For 13 crystals of space group Cm, the density, mean nearest-neighbour distance and density of states near the Fermi level given here were obtained from PBE calculations carried out with CP2K. The mean atomic mass needs no calculation of the crystal and is obtained from the formula alone. Calculations with PBE generally produce volumes somewhat above the measured ones and, as a result, densities somewhat below them.

```
crystal     mean atomic mass (u)  density (g/cm³)  mean nearest-neighbour distance (Å)  DOS within 0.2 eV of the Fermi level (states/eV per atom)
SiSnC8                      24.3             4.81                                 1.66                                                        0.1
HfSi3Ge2C2                  54.0             5.98                                 2.08                                                        0.1
ZrSi3Ge2C2                  43.1             4.72                                 2.09                                                        0.1
WSiGe                       94.9            10.77                                 2.63                                                        0.2
SiSnC                       52.9             4.66                                 2.06                                                        0.2
CrWP4                       60.0             7.13                                 2.26                                                        0.2
TaSiGe                      93.9             9.94                                 2.71                                                        0.3
Si3Sn5C2                    70.2             5.42                                 2.26                                                        0.4
WMoN3F3                     47.4             4.96                                 1.85                                                        0.4
Al4Ru3                      58.7             6.50                                 2.53                                                        0.6
ZnAlRe2Mo2                 109.4            12.06                                 2.64                                                        0.6
Hf2TaVC2                   102.1            11.80                                 2.15                                                        0.7
YNb                         90.9             6.11                                 2.92                                                        1.3
```

In general, a higher mean atomic mass goes along with a larger mean nearest-neighbour distance in this set. This is not without exceptions. Hf2TaVC2, whose mean atomic mass of 102.1 u is higher than that of Al4Ru3 (58.7 u), has a mean nearest-neighbour distance of 2.15 Å, which is smaller than the 2.53 Å of Al4Ru3.

The comparison of WSiGe with YNb yields an exception too, because the mean atomic mass of WSiGe is higher (94.9 u against 90.9 u) and yet its mean nearest-neighbour distance is smaller, 2.63 Å as opposed to 2.92 Å for YNb. Among the entries, YNb has the largest mean nearest-neighbour distance at 2.92 Å, while SiSnC8 has the smallest, at 1.66 Å.